# Point defects in crystals that contain platinum: outward shift of the neighbours, defect formation energy and density of states near the Fermi level

The outward shift of the neighbours, defect formation energy and density of states near the Fermi level given here for 9 point defects in crystals that contain platinum are results of PBEsol calculations carried out with VASP.

| crystal | crystal structure | defect | mean outward shift of neighbours (Å) | defect formation energy (eV) | DOS within 0.4 eV of the Fermi level (states/eV per atom) |
|---|---|---|---|---|---|
| Al6CoPt3 | P3m1 | Co-on-Al antisite (site 4 of 6), cell of 30 atoms | -0.028 | 2.4 | 0.46 |
| YCdPt | I4mm | Pt-on-Cd antisite, cell of 27 atoms | 0.009 | -1.0 | 0.37 |
| PtSb2 | Pa-3 | Pt vacancy, cell of 23 atoms | -0.119 | 3.3 | 0.36 |
| Pt4Bi7Sb | R3 | Pt-on-Bi antisite (site 3 of 3), cell of 24 atoms | -0.107 | 1.7 | 0.43 |
| LiMg2Pt | Heusler | Pt vacancy, cell of 31 atoms | 0.044 | 2.7 | 0.36 |
| FePt3 | Cu3Au type | Fe vacancy, cell of 31 atoms | -0.011 | 1.0 | 0.97 |
| PdPtSi | Amm2 | Pd-on-Si antisite (next to 4 Pd and 5 Pt), cell of 36 atoms | 0.129 | 2.8 | 0.34 |
| Al2Pt | antifluorite | Al vacancy, cell of 47 atoms | -0.012 | 2.6 | 0.38 |
| Pd3Pt | Cu3Au type | Pd-on-Pt antisite, cell of 32 atoms | 0.002 | 0.0 | 1.56 |

The defect formation energy ranges from -1.0 eV for the Pt-on-Cd antisite in YCdPt to 3.3 eV for the Pt vacancy in PtSb2. Where the defect formation energy is higher, the density of states near the Fermi level is usually lower. The Co-on-Al antisite in Al6CoPt3 does not follow this tendency. Compared with the Pt-on-Cd antisite in YCdPt, it has the higher defect formation energy (2.4 eV against -1.0 eV), but the higher density of states near the Fermi level (0.46 states/eV per atom against 0.37 states/eV per atom). All defects are taken as neutral. Their energies are given for atoms exchanged with the pure elements.